**Ionisation energy, electron affinity and minimum direct gap of films with (100) faces**

6 films with (100) faces listed. Their ionisation energy, electron affinity and minimum direct gap were calculated with PBE, run in SIESTA 5.4.2. Relaxation was done separately, with r2SCAN.

| crystal | crystal structure | film | ionisation energy (eV) | electron affinity (eV) | minimum direct gap (eV) |
|---|---|---|---|---|---|
| CuSbS2(100) | Pnma | 15.0 Å | 5.07 | 4.8 | 0.6 |
| ScIn2N3(100) | Cmc2_1 | 10.7 Å | 5.30 | 4.0 | 1.4 |
| ZnHg2TeS2(100) | Imm2 | 4.3 Å | 5.52 | 3.5 | 2.0 |
| Zn5TeSe2S2(100) | Imm2 | 8.0 Å | 5.13 | 3.3 | 1.9 |
| BaTeS2(100) | P-42_1m | 3.6 Å | 4.18 | 3.2 | 0.9 |
| KHF2(100) | I4/mcm | 8.2 Å | 7.93 | 0.7 | 7.2 |

KHF2(100) has the largest minimum direct gap in the table, 7.2 eV. CuSbS2(100) has the smallest, 0.6 eV. Crystals with a higher ionisation energy mostly have a larger minimum direct gap too. Not without exceptions. One case that does not fit: CuSbS2(100) against BaTeS2(100). The ionisation energy of CuSbS2(100) is higher (5.07 eV against 4.18 eV). Its minimum direct gap is smaller (0.6 eV against 0.9 eV).